Here we look at 6 crystals that contain lithium. For each one, the bulk modulus and density were calculated with SevenNet-0, using SevenNet 0.13.0.

```json
[
  {"crystal": "RbLi2BiI6", "structure": "Fm-3m", "bulk modulus (GPa)": 21.37, "density (g/cm³)": 3.3},
  {"crystal": "Li2TaNbSe6", "structure": "R3", "bulk modulus (GPa)": 33.85, "density (g/cm³)": 5.6},
  {"crystal": "Li4Mg2ZnCdAg8", "structure": "P2/m", "bulk modulus (GPa)": 56.43, "density (g/cm³)": 6.7},
  {"crystal": "Li2CuAuO2", "structure": "Fmmm", "bulk modulus (GPa)": 67.21, "density (g/cm³)": 6.8},
  {"crystal": "LiPd2Bi", "structure": "Pm-3m", "bulk modulus (GPa)": 86.86, "density (g/cm³)": 10.1},
  {"crystal": "LiCo2Si", "structure": "Heusler", "bulk modulus (GPa)": 166.73, "density (g/cm³)": 6.2}
]
```

There is a tendency here: the higher the density, the higher the bulk modulus. It does not hold for every pair. Compare Li2CuAuO2 with LiCo2Si. Although Li2CuAuO2 has the higher density of the two (6.8 g/cm³ and 6.2 g/cm³), its bulk modulus of 67.21 GPa is lower than the 166.73 GPa of LiCo2Si. The bulk modulus ranges from 21.37 GPa for RbLi2BiI6 up to 166.73 GPa for LiCo2Si.